For 10 crystals of space group C2/m we have calculated the volume per atom and density with LDA, using CP2K, and the results are collected in the following table. One column stands apart: the mean atomic mass is fixed by the formula and is not a result of the calculations.

```
crystal      mean atomic mass (u)  volume per atom (Å³)  density (g/cm³)
GeSn3Se8                    88.38                 23.94             6.13
Cd2TeSe                    107.85                 24.32             7.36
GeSn2Te2Se2                103.31                 26.92             6.37
CrFeB8                      19.43                  7.06             4.57
As2Se3                      77.35                 22.20             5.79
AlI                         76.94                 29.98             4.26
ScAlCu2O4                   32.88                 10.96             4.98
Na2CdSnSe4                  74.12                 23.08             5.33
AgInTe2                    119.47                 25.73             7.71
Y2ScAlN4                    38.22                 11.77             5.39
```

The density spans a range from 4.26 g/cm³ for AlI up to 7.71 g/cm³ for AgInTe2. As a broad tendency, the crystals with the higher mean atomic mass are also those with the higher density, but the tendency admits exceptions. One departure from the rule is found in AlI, whose mean atomic mass of 76.94 u is higher than the 32.88 u of ScAlCu2O4, while its density of 4.26 g/cm³ is lower than the 4.98 g/cm³ of ScAlCu2O4. The atoms of AlI are heavier than those of ScAlCu2O4, yet AlI is less dense. The explanation is that each atom takes up more room, 29.98 Å³ against 10.96 Å³, and since density is mean atomic mass over volume per atom, the volume wins. Averaged over the 3 crystals that contain tellurium, the density comes to 7.15 g/cm³, compared with 5.21 g/cm³ for the rest. As2Se3 and AlI have nearly the same mean atomic mass, 77.35 u and 76.94 u, but clearly different density: 5.79 g/cm³ for As2Se3 and 4.26 g/cm³ for AlI. LDA usually gives volumes slightly smaller than measured, and so densities slightly too high.